## Calculated formation energy and volume per atom for crystals of space group I-4m2

The table below lists the formation energy and volume per atom of 16 crystals of space group I-4m2, all calculated with revTPSS in VASP.

| crystal | formation energy (eV/atom) | volume per atom (Å³) |
|---|---|---|
| AlIn4Sb5 | -0.0323 | 33.885 |
| GaIn2Sb2P | -0.0605 | 29.757 |
| Ge5Pb | 0.1596 | 26.036 |
| Ge4Sn | 0.0316 | 25.465 |
| Al2InAsP2 | -0.3903 | 23.013 |
| SiGe5 | 0.0131 | 22.622 |
| SrCuAuGe2 | -0.4452 | 19.183 |
| SrCuAgGe2 | -0.3563 | 19.172 |
| SrCuPdGe2 | -0.5467 | 18.491 |
| SrZnCuGe2 | -0.4122 | 18.283 |
| Ge4C | 0.3967 | 18.234 |
| AlIn2PN2 | -0.2551 | 16.332 |
| Th2SiGeO8 | -3.0958 | 14.024 |
| Hf2SiSnO8 | -2.7526 | 12.047 |
| Hf2SiGeO8 | -2.9281 | 11.238 |
| AlB2PN2 | -0.5789 | 9.394 |

Looking at the volume per atom, the two ends are AlIn4Sb5 (33.885 Å³) and AlB2PN2 (9.394 Å³). When we compare the volume per atom with the formation energy, we see that a larger volume per atom usually comes with a higher formation energy. Al2InAsP2 and Ge4C depart from this pattern. The volume per atom is larger for Al2InAsP2 (23.013 Å³) than for Ge4C (18.234 Å³), yet the formation energy of Al2InAsP2, at -0.3903 eV/atom, is lower than the 0.3967 eV/atom found for Ge4C. We split the table into the 3 crystals that contain oxygen and the others. The mean volume per atom is 12.436 Å³ for the first group and 21.528 Å³ for the second.

Whether all of these crystals can be made is not something these calculations answer, and a few exist only on paper.